For 12 crystals that contain magnesium, the density, maximum zone-centre phonon frequency without LO shift and volume per atom given here were computed with SevenNet-l3i5, using SevenNet.

```
crystal            structure  density (g/cm³)  max. phonon at Γ, no LO shift (cm⁻¹)  volume per atom (Å³)
Mg3Au8Pd               P-4m2           12.376                                 215.3                19.623
MgHgTe2                  R3m            5.534                                 227.5                36.017
MgRh               CsCl type            6.907                                 230.4                15.291
Mg2SeS                P6_3mc            2.652                                 367.9                24.992
Na2Mg2SiSe              Pmm2            2.063                                 389.0                27.054
Mg2Hg3O5                Imm2            7.635                                 485.6                15.886
Mg2ZnCdO4               P4mm            5.454                                 541.7                11.052
BaMgSeO                   Pm            4.410                                 555.3                24.158
MgPbSb4O12             P-31m            6.138                                 648.8                13.684
MgTiGeO5                Amm2            4.090                                 763.5                11.408
LaMg2TaO6             P4/mmm            5.058                                 778.5                15.247
KMgH3       cubic perovskite            1.692                                 899.2                13.035
```

As a rule, though with exceptions, a crystal whose maximum zone-centre phonon frequency without LO shift is higher has a smaller volume per atom. Compare LaMg2TaO6 with Mg2ZnCdO4. The former has the higher maximum zone-centre phonon frequency without LO shift, 778.5 cm⁻¹ against 541.7 cm⁻¹, but its volume per atom is larger, 15.247 Å³ against 11.052 Å³. Another departure from the trend appears with Na2Mg2SiSe and Mg3Au8Pd. Although the maximum zone-centre phonon frequency without LO shift of Na2Mg2SiSe is higher (389.0 cm⁻¹ compared with 215.3 cm⁻¹ for Mg3Au8Pd), its volume per atom (27.054 Å³) is larger than that of Mg3Au8Pd (19.623 Å³). The crystals MgHgTe2 and MgRh have nearly the same maximum zone-centre phonon frequency without LO shift, 227.5 cm⁻¹ and 230.4 cm⁻¹, but their volume per atom differs clearly, at 36.017 Å³ and 15.291 Å³. Averaged over the 6 crystals that contain oxygen, the maximum zone-centre phonon frequency without LO shift is 628.9 cm⁻¹, against 388.2 cm⁻¹ for the rest. Of the crystals in the table, KMgH3 has the highest maximum zone-centre phonon frequency without LO shift, at 899.2 cm⁻¹, and Mg3Au8Pd has the lowest, at 215.3 cm⁻¹.